A table of elemental crystals and their density, volume per atom and Fermi velocity

This table collects 16 elemental crystals together with their density, volume per atom and Fermi velocity. The values come from calculations with r2SCAN-L, run in VASP.

```
crystal	structure	density (g/cm³)	volume per atom (Å³)	mean Fermi velocity (×10⁵ m/s)
Sn	I4_1/amd	7.0	28.11	12.2
Li	hcp	0.6	19.79	8.0
Li	R-3m	0.6	19.52	7.8
Ag	bcc	10.0	17.85	14.0
Mo	fcc	9.9	16.06	5.2
Mo	bcc	10.1	15.80	7.8
Ir	P4_2/mnm	21.6	14.78	3.5
Ir	hcp	21.8	14.61	5.0
Ir	fcc	22.0	14.54	7.5
Rh	bcc	11.8	14.52	3.7
Ru	bcc	11.8	14.22	3.5
Rh	R-3m	12.1	14.07	3.8
Rh	fcc	12.2	14.03	5.8
Ru	Fmm2	12.1	13.92	5.5
Ru	fcc	12.1	13.83	6.7
Ru	hcp	12.2	13.77	6.6
```

There is a tendency here: a higher density usually goes along with a smaller volume per atom. Ir (fcc) and Ru (fcc) go against this. With 22.0 g/cm³, Ir (fcc) has the higher density (for Ru (fcc) it is 12.1 g/cm³), but the volume per atom of Ir (fcc), 14.54 Å³, is larger than that of Ru (fcc), 13.83 Å³. Why is Ir (fcc) the denser of the two, even though it has the larger volume per atom? Its atoms are heavier on average, 192.22 u against 101.07 u for Ru (fcc). Density is the mean atomic mass divided by the volume per atom, so the heavier atoms more than make up for the extra room. Likewise, Ir (hcp) has a higher density than Ru (Fmm2) (21.8 g/cm³ and 12.1 g/cm³), and still its volume per atom (14.61 Å³) is larger than that of Ru (Fmm2) (13.92 Å³). You might expect the crystal with more room per atom to be less dense. For Ir (hcp) and Ru (Fmm2) it goes the other way, because the atoms of Ir (hcp) are heavier on average (192.22 u against 101.07 u). Density is simply mean atomic mass divided by volume per atom, so the mass wins here.